For 9 crystals of four elements, we calculated the maximum zone-centre phonon frequency without LO shift and band gap with PBEsol in the unnamed code, and the results are collected below.

```
crystal    structure  max. phonon at Γ, no LO shift (cm⁻¹)  band gap (eV)
TiAlCoRu       F-43m                                   342            0.0
AlIn2AsP2         Cm                                   413            0.9
TiTaV2Si4       Pmm2                                   444            0.0
Cd2SiSnP4        I-4                                   453            1.2
ZnBeTeSe        Pmm2                                   488            1.4
ZrMo3CN3        P3m1                                   675            0.0
ScAlIn2O6       C2/m                                   692            1.6
BaCaTi2O6       Pmm2                                   790            2.2
Zn2GaPN4         I-4                                   865            2.4
```

The maximum zone-centre phonon frequency without LO shift is highest for Zn2GaPN4 and lowest for TiAlCoRu, at 865 cm⁻¹ and 342 cm⁻¹ respectively. There is a general tendency here: where the maximum zone-centre phonon frequency without LO shift is higher, the band gap is usually larger as well. This does not hold for ZrMo3CN3 and AlIn2AsP2. The maximum zone-centre phonon frequency without LO shift of ZrMo3CN3 is higher (675 cm⁻¹ against 413 cm⁻¹), but its band gap of 0.0 eV is smaller than the 0.9 eV of AlIn2AsP2.